# Data set: distance to the site's neighbours and density of states near the Fermi level of point defects in crystals that contain carbon

What follows is a table of distance to the site's neighbours and density of states near the Fermi level for 15 point defects in crystals that contain carbon, computed with Quantum ESPRESSO 7.5 at the PBEsol level.

```
crystal      crystal structure                      defect  mean distance to neighbours (Å)  DOS within 0.4 eV of the Fermi level (states/eV per atom)
Si4Ge3C                  P-43m                      25% Al                           2.0364                                                       0.27
HfTi2CN2                  P3m1                       25% V                           2.1103                                                       0.38
Ti4CN3                    Pmmm                     16.7% O                           2.1950                                                       0.37
Zr4Al2CN                 P-3m1   H-doped, cell of 32 atoms                           2.3513                                                       0.46
Si3C                     P-4m2                    16.7% Al                           2.3883                                                       0.29
TaVC2                     R-3m   W-doped, cell of 28 atoms                           2.1726                                                       0.43
Nb2CS2                       –               25% Sb, sheet                           2.9400                                                       0.33
Si3C2                      R3m                       25% B                           1.6056                                                       0.21
Si2GeC                     R3m  As-doped, cell of 28 atoms                           2.4616                                                       0.21
HfTaC2                  P4/mmm   O-doped, cell of 32 atoms                           2.3662                                                       0.26
TiCr3Al2C2                P3m1                    16.7% Nb                           2.1545                                                       0.67
Si3Ge2Sn2C3               P3m1   N-doped, cell of 30 atoms                           1.8185                                                       0.14
TaNb3C4                   C2/m                       25% H                           2.2432                                                       0.31
ZrNb5CN5                  P3m1                        5% O                           2.2675                                                       0.27
Hf4CN3                    R-3m   B-doped, cell of 32 atoms                           2.2878                                                       0.24
```

The distance to the site's neighbours ranges from 1.6056 Å for Si3C2 with 25% B up to 2.9400 Å for Nb2CS2 with 25% Sb. In this table, the density of states near the Fermi level and the distance to the site's neighbours show no clear relation to each other. For the 3 crystals that contain niobium, the mean distance to the site's neighbours comes to 2.4836 Å, against 2.1623 Å for the other entries.